Computed band gaps of crystals of space group Cm

Here we list band gaps for 11 crystals of space group Cm. The calculations used PBEsol and were run in ABINIT. Mean atomic mass comes from the chemical formula, not from the calculations. Expect the PBEsol band gaps to be smaller than measured values in most cases.

```
crystal       mean atomic mass (u)  band gap (eV)
TiTa2VSi8                     57.1          0.000
Cd6TeSe4S                     95.8          0.320
Cd4Te2SeS                    102.0          0.400
In8AsP7                       75.6          0.411
Al2Ga2SbAsP2                  56.5          0.508
Zn3Cd4Te6Se                  106.5          0.714
AlGa2InP4                     50.6          1.071
Al7Ga2As6P3                   48.4          1.288
AlGa2P3                       43.2          1.390
HfTi3O8                       37.5          2.933
Sc2Al3GaN6                    27.1          3.154
```

Sc2Al3GaN6 has the largest band gap in the table, 3.154 eV. TiTa2VSi8 has the smallest band gap, 0.000 eV. In most cases, the band gap is smaller where the mean atomic mass is higher. This is a tendency, not a rule. Compare Zn3Cd4Te6Se and TiTa2VSi8. Zn3Cd4Te6Se has the higher mean atomic mass, 106.5 u against 57.1 u. But its band gap is larger, 0.714 eV against 0.000 eV.